# Calculated band gaps for crystals of space group P2 that contain oxygen

Below are calculated band gaps for 15 crystals of space group P2 that contain oxygen. Method: PBEsol, program: GPAW. The crystal structures were relaxed with PBE beforehand. The mean atomic mass column isn't a calculated result. It follows directly from the formula. With PBEsol, calculated band gaps are typically on the small side compared with measurement.

```json
[
  {"crystal": "LaLuTa2O8", "band gap (eV)": 3.959, "mean atomic mass (u)": 67},
  {"crystal": "LuYTa2O8", "band gap (eV)": 4.060, "mean atomic mass (u)": 63},
  {"crystal": "In3Cu5O4", "band gap (eV)": 0.000, "mean atomic mass (u)": 61},
  {"crystal": "MgHgW2O8", "band gap (eV)": 2.406, "mean atomic mass (u)": 60},
  {"crystal": "LaYTa2O8", "band gap (eV)": 3.876, "mean atomic mass (u)": 60},
  {"crystal": "LuScTa2O8", "band gap (eV)": 3.971, "mean atomic mass (u)": 59},
  {"crystal": "LuTa2AlO8", "band gap (eV)": 3.513, "mean atomic mass (u)": 58},
  {"crystal": "ZrHf2MoO8", "band gap (eV)": 0.000, "mean atomic mass (u)": 56},
  {"crystal": "LaTa2AlO8", "band gap (eV)": 3.525, "mean atomic mass (u)": 55},
  {"crystal": "MgZnW2O8", "band gap (eV)": 2.996, "mean atomic mass (u)": 49},
  {"crystal": "LiAlW2O8", "band gap (eV)": 2.984, "mean atomic mass (u)": 44},
  {"crystal": "WSiGeO6", "band gap (eV)": 0.483, "mean atomic mass (u)": 42},
  {"crystal": "HfNbSi2O8", "band gap (eV)": 0.000, "mean atomic mass (u)": 38},
  {"crystal": "HfTi3O8", "band gap (eV)": 2.675, "mean atomic mass (u)": 38},
  {"crystal": "ZrSiGeO6", "band gap (eV)": 4.462, "mean atomic mass (u)": 32}
]
```

In3Cu5O4 and LaYTa2O8 are close in mean atomic mass, 61 u against 60 u. In band gap they sit well apart, 0.000 eV against 3.876 eV. There is no clear trend linking band gap to mean atomic mass among these crystals. The 3 crystals that contain hafnium have a mean band gap of 0.892 eV, the others one of 3.020 eV.